# Crystals that contain cobalt compared by maximum zone-centre phonon frequency without LO shift, Young's modulus and transverse speed of sound

The table lists the maximum zone-centre phonon frequency without LO shift, Young's modulus and transverse speed of sound of 11 crystals that contain cobalt, calculated with MEAM in LAMMPS.

<table>
<tr><th>crystal</th><th>structure</th><th>max. phonon at Γ, no LO shift (cm⁻¹)</th><th>Young's modulus (GPa)</th><th>transverse speed of sound (km/s)</th></tr>
<tr><td>CoCu</td><td>P4/nmm</td><td>250</td><td>159.6</td><td>2.6</td></tr>
<tr><td>Co2Cu</td><td>P-3m1</td><td>246</td><td>188.0</td><td>2.8</td></tr>
<tr><td>Co3Pd</td><td>C2/m</td><td>324</td><td>337.7</td><td>3.7</td></tr>
<tr><td>CoCu</td><td>P-3m1</td><td>260</td><td>174.5</td><td>2.7</td></tr>
<tr><td>CrFe2Co2Ni7</td><td>P-4m2</td><td>299</td><td>215.7</td><td>3.1</td></tr>
<tr><td>MnFeCo3Ni3</td><td>P4mm</td><td>292</td><td>208.6</td><td>3.0</td></tr>
<tr><td>CoNi4</td><td>C2/m</td><td>312</td><td>241.1</td><td>3.2</td></tr>
<tr><td>CoCu2</td><td>fluorite</td><td>275</td><td>127.6</td><td>2.6</td></tr>
<tr><td>FeCoNi2</td><td>Cmmm</td><td>310</td><td>217.4</td><td>3.1</td></tr>
<tr><td>Co3Cu2</td><td>Immm</td><td>277</td><td>156.5</td><td>2.6</td></tr>
<tr><td>MnFe2Co</td><td>P4mm</td><td>278</td><td>172.4</td><td>2.8</td></tr>
</table>

In general, the transverse speed of sound increases with the Young's modulus, though not in every case. CoCu (P-3m1) and MnFe2Co go against this. CoCu (P-3m1) has the higher Young's modulus (174.5 GPa against 172.4 GPa), yet its transverse speed of sound, 2.7 km/s, is lower than that of MnFe2Co, 2.8 km/s.